We worked through 14 point defects in crystals that contain zinc in VASP, computing the outward shift of the neighbours, defect formation energy and gap between filled and empty levels of each with PBEsol, and the results went into the table below.

| crystal | crystal structure | defect | mean outward shift of neighbours (Å) | defect formation energy (eV) | gap between filled and empty levels (eV) |
|---|---|---|---|---|---|
| ZnAl4CdO8 | Cm | Al vacancy (site 2 of 4), cell of 27 atoms | 0.243 | 10.8 | 0.000 |
| ZnSnO3 | R32 | Sn vacancy, cell of 39 atoms | 0.163 | 9.8 | 0.000 |
| ZnCdSe2 | P-4m2 | Cd-on-Zn antisite, +3% biaxial strain in the (001) plane, cell of 32 atoms | 0.158 | 0.1 | 0.687 |
| Zn4SeS3 | P3m1 | Zn vacancy (site 4 of 4), cell of 31 atoms | −0.149 | 3.2 | 0.000 |
| Zn3CdSeS3 | P3m1 | Zn vacancy (next to 4 S), +3% biaxial strain in the (0001) plane, cell of 31 atoms | 0.020 | 3.9 | 0.000 |
| MnZnTe2 | R3m | Te-on-Mn antisite, cell of 28 atoms | 0.277 | 0.4 | 0.000 |
| Mg2ZnO3 | P-3m1 | Zn-on-Mg antisite, cell of 24 atoms | 0.024 | 2.9 | 2.581 |
| MgZn2Te3 | P3m1 | Te vacancy (next to 1 Mg and 3 Zn), cell of 23 atoms | −0.101 | 3.2 | 1.324 |
| Zn2TeSe | R3m | Te-on-Se antisite, +0.5% biaxial strain in the (0001) plane, cell of 28 atoms | 0.133 | 0.4 | 0.663 |
| Mg4ZnCdAs4 | P1 | As vacancy (next to 1 Cd, 4 Mg and 2 Zn), cell of 29 atoms | −0.111 | 2.1 | 0.000 |
| ZnTl2GeSe4 | I-42m | Zn vacancy, cell of 31 atoms | 0.231 | 2.6 | 0.000 |
| Zn6Te2SeS3 | Pmm2 | S vacancy (site 1 of 3), cell of 23 atoms | 0.027 | 3.2 | 1.192 |
| Mg3ZnO4 | Pmmm | Mg vacancy (site 1 of 2), cell of 31 atoms | 0.113 | 7.9 | 0.000 |
| ZnSiAs2 | I2_12_12_1 | Zn vacancy, −1% biaxial strain in the (100) plane, cell of 31 atoms | −0.255 | 2.1 | 0.000 |

Knowing the outward shift of the neighbours of a crystal in this set told us little about its gap between filled and empty levels. Of all the crystals, the Te-on-Mn antisite in MnZnTe2 had the largest outward shift of the neighbours, 0.277 Å, and the Zn vacancy in ZnSiAs2 had the smallest outward shift of the neighbours, −0.255 Å. For the defects, we used neutral charge states and energies relative to the pure elements, with which atoms were exchanged.